The table lists 13 crystals that contain magnesium with their minimum direct gap, elastic constant C33, elastic constant C11 and mean nearest-neighbour distance. All values were calculated with rev-vdW-DF2 in VASP.

```
crystal      structure  minimum direct gap (eV)  C33 (GPa)  C11 (GPa)  mean nearest-neighbour distance (Å)
MgI2         CdI2 type                     3.56       22.9         48                                 2.93
MgZnCl4          P-4m2                     3.98       17.4         51                                 2.32
Mg2In2Te2S3      P-3m1                     1.26       50.0         68                                 2.58
MgCl2        CdI2 type                     5.39       24.9         73                                 2.51
MgCl2             R-3m                     5.41       27.3         73                                 2.51
MgGa2Se4          R-3m                     0.17       44.1         82                                 2.43
Mg2Al2Te2S3      P-3m1                     2.64       53.4         87                                 2.44
Mg2Ga2Te2S3      P-3m1                     1.77       51.4         87                                 2.45
Sr2MgS3          P-3m1                     3.05      103.1         95                                 2.84
MgPb2S3          P-3m1                     0.85      104.8         97                                 2.81
MgC2            rutile                     2.87      113.0        135                                 1.55
MgH2O2           P-3m1                     4.41       71.0        166                                 1.20
Mg3H4O5          P-3m1                     3.91       76.8        188                                 1.35
```

The elastic constant C33 mostly rises with the elastic constant C11. Crystals with a higher elastic constant C11 usually show a higher elastic constant C33. Against the trend, the elastic constant C33 of MgH2O2 is lower than that of Sr2MgS3, at 71.0 GPa against 103.1 GPa. This holds although the elastic constant C11 of MgH2O2 is higher, at 166 GPa against 95 GPa.

Likewise, Mg3H4O5 runs against the tendency when compared with MgPb2S3. Its elastic constant C11 of 188 GPa is higher than the 97 GPa of MgPb2S3. Its elastic constant C33 of 76.8 GPa is lower than the 104.8 GPa of MgPb2S3. The elastic constant C33 ranges from 17.4 GPa for MgZnCl4 to 113.0 GPa for MgC2.